### A table of elastic constant C44, Poisson's ratio, density of states near the Fermi level and density for crystals that contain aluminium

The values in the table below are the elastic constant C44, Poisson's ratio, density of states near the Fermi level and density of 17 crystals that contain aluminium, calculated with PBEsol using VASP.

| crystal | structure | C44 (GPa) | Poisson's ratio | DOS within 0.2 eV of the Fermi level (states/eV per atom) | density (g/cm³) |
|---|---|---|---|---|---|
| TaAlCoIr | P4mm | 137.69 | 0.296 | 0.6 | 14.08 |
| Ta2AlCu | P4/mmm | 119.48 | 0.326 | 0.8 | 12.14 |
| TaAl2Rh | P4/mmm | 115.49 | 0.317 | 0.5 | 9.36 |
| AlGaRu2 | P4/mmm | 135.27 | 0.288 | 0.8 | 9.35 |
| NbAlCoCu | P4mm | 128.81 | 0.296 | 0.6 | 7.73 |
| Al3CoNiRh | P4mm | 131.24 | 0.285 | 0.4 | 6.90 |
| Al3Ni2Rh | P-3m1 | 46.93 | 0.362 | 0.6 | 6.77 |
| Mn2ZnAl | P4/mmm | 125.96 | 0.259 | 0.7 | 6.59 |
| ScAlCu2 | Heusler | 72.31 | 0.304 | 0.4 | 5.73 |
| AlCu | WC type | 52.84 | 0.311 | 0.2 | 5.67 |
| Al3CuAg | P3m1 | 29.05 | 0.373 | 0.3 | 5.24 |
| LiAl2Pd | Heusler | 102.88 | 0.271 | 0.2 | 5.02 |
| BaAlGe | P-6m2 | 36.75 | 0.197 | 0.6 | 4.77 |
| AlAs | NiAs type | 35.21 | 0.317 | 0.2 | 4.69 |
| Ti2Al3Co | P4mm | 64.90 | 0.340 | 0.8 | 4.53 |
| Li2AlRu | F-43m | 66.71 | 0.302 | 0.4 | 4.51 |
| LiAl | Fd-3m | 57.34 | 0.214 | 0.2 | 1.78 |

The elastic constant C44 and the density broadly go together here, so that a higher elastic constant C44 usually comes with a higher density. LiAl2Pd and Al3Ni2Rh go against the trend. With an elastic constant C44 of 102.88 GPa, LiAl2Pd lies above Al3Ni2Rh at 46.93 GPa, while its density is lower, at 5.02 g/cm³ against 6.77 g/cm³. A further case is Li2AlRu set against Al3CuAg. Even though the elastic constant C44 of Li2AlRu (66.71 GPa) is higher than that of Al3CuAg (29.05 GPa), its density is lower, at 4.51 g/cm³ compared with 5.24 g/cm³ for Al3CuAg. Of all the crystals in the table, TaAlCoIr has the highest elastic constant C44, at 137.69 GPa, while Al3CuAg has the lowest, at 29.05 GPa.